The distance to the site's neighbours and maximum gap near the Fermi level of aluminium-doped crystals

In the table I have put together the distance to the site's neighbours and maximum gap near the Fermi level of 15 aluminium-doped crystals. I calculated every value myself in VASP at the r2SCAN+D3(BJ) level.

```
crystal	crystal structure	defect	mean distance to neighbours (Å)	max. gap near the Fermi level (eV)
ZrSnS4	P3m1	Al-doped, cell of 24 atoms	2.4562	0.894
MgZnCl4	P-4m2	Al-doped, cell of 24 atoms	2.4007	3.763
SiH	P-3m1	Al-doped, cell of 36 atoms	1.5858	1.962
Zr2Sn2SeS7	P3m1	Al-doped, cell of 36 atoms	2.4500	0.778
SnSe2	CdI2 type	Al-doped, cell of 27 atoms	2.5959	0.721
PtSnSe2S2	P2/m	Al-doped, cell of 24 atoms	2.5225	0.887
SnC7	P-43m	Al-doped, cell of 32 atoms	1.8166	1.668
As2Te3	C2/m	Al-doped, cell of 30 atoms	2.6991	0.624
ZnCdH4O4	P2/m	Al-doped, cell of 40 atoms	1.9251	2.546
GeSiC2	P-6m2	Al-doped, cell of 36 atoms	1.8922	1.372
MgSnO2	Pm	Al-doped, cell of 24 atoms	1.8579	1.379
Sn2SeS3	P3m1	Al-doped, cell of 24 atoms	2.4666	0.938
Ga3InSe4	P3m1	Al-doped, cell of 32 atoms	2.4338	1.249
Ga3InSe3S	P3m1	Al-doped, cell of 32 atoms	2.4166	1.165
ZrSnSe3S	P3m1	Al-doped, cell of 24 atoms	2.5839	0.651
```

In general I found that a larger maximum gap near the Fermi level goes together with a smaller distance to the site's neighbours, but not in every case. I noticed at least one case that does not fit. With 3.763 eV, the maximum gap near the Fermi level of Al-doped MgZnCl4 is larger than the 1.668 eV of Al-doped SnC7, but the distance to the site's neighbours of Al-doped MgZnCl4 is larger, at 2.4007 Å against 1.8166 Å. Al-doped ZnCdH4O4 is another exception: its maximum gap near the Fermi level is larger than that of Al-doped MgSnO2 (2.546 eV against 1.379 eV), but its distance to the site's neighbours is larger (1.9251 Å against 1.8579 Å). Averaged over the 7 crystals that contain selenium, the distance to the site's neighbours is 2.4956 Å. For the remaining crystals the average is 2.0792 Å.